Effective electron mass and formation energy calculated for crystals that contain lanthanum

The following table gathers 15 crystals that contain lanthanum. For each of them, the effective electron mass and formation energy were obtained by calculation with PBE in SIESTA 5.4.2.

```
crystal                electron mass (mₑ)  formation energy (eV/atom)
LiLaHf3PbO9 (P3m1)                   2.17                     -2.9971
LiLaW2O8 (I-4)                       1.89                     -2.6507
Na3CaLaSe4 (P-43m)                   0.86                     -1.3777
La2TiRuO6 (R-3)                      0.84                     -2.8126
NaLaTi4Pb2O12 (P-42m)                0.68                     -2.7189
La3ScCo4Te4 (P-43m)                  0.65                     -0.5982
La4Te3N2 (Pnnm)                      0.65                     -1.6290
LaSc3Co4Te4 (P-43m)                  0.65                     -0.6214
La2YAlO6 (P3m1)                      0.60                     -3.0876
LaScPbO4 (I4mm)                      0.52                     -2.7915
LaY3Al4O12 (Im-3m)                   0.49                     -3.3704
LaSbO4 (Cmc2_1)                      0.49                     -2.2110
La2HgSnO6 (R-3)                      0.46                     -2.2346
NaLaHf2Se6 (Amm2)                    0.43                     -1.3325
CaLa4CdSe8 (I-4)                     0.30                     -1.8464
```

The highest formation energy in the table belongs to La3ScCo4Te4 (-0.5982 eV/atom), the lowest to LaY3Al4O12 (-3.3704 eV/atom). In this set of crystals, knowing the formation energy tells us little about the effective electron mass. The two show no clear connection. The 9 crystals that contain oxygen have a mean formation energy of -2.7638 eV/atom, the others one of -1.2342 eV/atom.

Calculations of this kind do not show whether all of these crystals can be made, and some of them exist only on paper.